Table of net spin moment per atom, mean nearest-neighbour distance and surface energy for films with (11-20) faces that contain tellurium

This data set lists the net spin moment per atom, mean nearest-neighbour distance and surface energy of 6 films with (11-20) faces that contain tellurium. All values were calculated with PBEsol in GPAW 26.7.0.

| crystal | crystal structure | film | net moment per atom (μB) | mean nearest-neighbour distance (Å) | surface energy (J/m²) |
|---|---|---|---|---|---|
| CrFeTeSe(11-20) | P3m1 | 5.8 Å | 0.7 | 2.387 | 0.16 |
| MnCdTe2(11-20) | P-3m1 | 8.3 Å | 1.2 | 2.822 | 0.25 |
| MnHgTe2(11-20) | R3m | 4.5 Å | 1.2 | 2.664 | 0.26 |
| MnCdTeSe(11-20) | R3m | 8.7 Å | 1.2 | 2.561 | 0.30 |
| CrCdTeS(11-20) | P3m1 | 7.6 Å | 0.8 | 2.493 | 0.35 |
| Fe2TeSe(11-20) | P-6m2 | 7.8 Å | 0.8 | 2.410 | 0.79 |

The values of mean nearest-neighbour distance span from 2.387 Å (CrFeTeSe(11-20)) up to 2.822 Å (MnCdTe2(11-20)). In most cases, the entries with a larger net spin moment per atom are also those with a larger mean nearest-neighbour distance.